### Values of effective hole mass, effective electron mass and band gap for single layers

For each of 6 single layers, the table gives the effective hole mass, effective electron mass and band gap as calculated with vdW-DF-cx in SIESTA. The geometries were taken from a prior relaxation with rev-vdW-DF2.

| crystal | hole mass (mₑ) | electron mass (mₑ) | band gap (eV) |
|---|---|---|---|
| CrSiTe3 | 0.3 | 0.62 | 0.544 |
| W2TeSe3 | 0.5 | 0.45 | 1.504 |
| WMoTe4 | 0.5 | 0.44 | 1.110 |
| In2BrCl | 0.6 | 0.34 | 2.518 |
| AlTlBr4 | 0.6 | 0.59 | 2.720 |
| MoO3 | 1.2 | 0.59 | 1.545 |

Crystals with a larger effective hole mass tend to have a larger band gap. A deviation: MoO3 has effective hole mass 1.2 mₑ and band gap 1.545 eV, while AlTlBr4 has effective hole mass 0.6 mₑ and band gap 2.720 eV. Although the effective hole mass of MoO3 is larger, its band gap is smaller. Crystals that contain tellurium (3 in the table) average 1.053 eV in band gap, against 2.261 eV for the others. The band gap ranges from 0.544 eV for CrSiTe3 to 2.720 eV for AlTlBr4.